The following table contains density of states near the Fermi level and density for 8 crystals of space group Immm. The values were calculated with VASP at the PBE level. Volumes obtained with PBE are usually slightly larger than measured ones, and densities are therefore slightly too low.

| crystal | DOS within 0.2 eV of the Fermi level (states/eV per atom) | density (g/cm³) |
|---|---|---|
| Au3BrCl2 | 0.349 | 7.6 |
| ZnCu2O3 | 0.616 | 6.8 |
| HfTi2N3 | 0.417 | 8.4 |
| Co2MoB4 | 0.276 | 7.4 |
| Hf3CN2 | 0.260 | 13.3 |
| ZrNb2O6 | 1.007 | 6.5 |
| NbAl2C3 | 0.459 | 4.9 |
| ZrHfGe2 | 0.397 | 9.0 |

Of all entries, the density of states near the Fermi level is highest for ZrNb2O6 (1.007 states/eV per atom) and lowest for Hf3CN2 (0.260 states/eV per atom). The density of states near the Fermi level is mostly lower where the density is higher. Against this trend, the density of states near the Fermi level of HfTi2N3 (0.417 states/eV per atom) is higher than that of Co2MoB4 (0.276 states/eV per atom), even though the density of HfTi2N3 (8.4 g/cm³) is higher than that of Co2MoB4 (7.4 g/cm³).